# Table of density and lattice parameter a for crystals of space group R3m that contain nitrogen

Here 8 crystals of space group R3m that contain nitrogen are listed with density and lattice parameter a. These values were calculated in GPAW 26.7.0 with PBE+D3(BJ). The mean atomic mass is taken from the formula, not from the calculations.

\begin{tabular}{lrrr}
\hline
crystal & mean atomic mass (u) & density (g/cm³) & a (Å) \\
\hline
Zn2NCl & 45 & 4.53 & 3.4427 \\
ZnSnN2 & 53 & 6.46 & 3.3916 \\
GaInN2 & 53 & 6.42 & 3.3795 \\
ZnGeN2 & 42 & 5.89 & 3.1995 \\
GaAlN2 & 31 & 4.61 & 3.1658 \\
AlBPN & 21 & 3.01 & 3.1570 \\
MgSiN2 & 20 & 3.08 & 3.0751 \\
ZnSiN2 & 30 & 4.79 & 3.0633 \\
\hline
\end{tabular}

Where the mean atomic mass is higher, the lattice parameter a is usually larger too. Compare GaInN2 with Zn2NCl. The mean atomic mass of GaInN2 is higher: 53 u against 45 u. The lattice parameter a of GaInN2 is smaller: 3.3795 Å against 3.4427 Å.